# Computed band gap and Young's modulus of crystals that contain platinum

Calculated here with r2SCAN+rVV10 in the unnamed plane-wave code: band gap and Young's modulus of 8 crystals that contain platinum, one row per crystal.

```
crystal,structure,band gap (eV),Young's modulus (GPa)
PtSO,P3m1,0.8,134
HfPt3Se8,C2/m,0.7,49
Pt2SeSO2,Pm,0.6,129
YPtSb,half-Heusler,0.5,140
Y4NiPt3Sb4,P-43m,0.4,143
PtSeO,P3m1,0.2,128
Y4Ni3PtSb4,P-43m,0.1,151
Y2NiPtSb2,P-4m2,0.1,146
```

- On the whole, Young's modulus and band gap move in opposite directions. Where the Young's modulus is higher, the band gap is mostly smaller.
- Not every pair follows the tendency. The Young's modulus of PtSO is higher than that of PtSeO (134 GPa versus 128 GPa), while its band gap of 0.8 eV is larger than the 0.2 eV of PtSeO.
- Mean band gap: 0.2 eV for the 3 crystals that contain nickel, 0.6 eV for all others.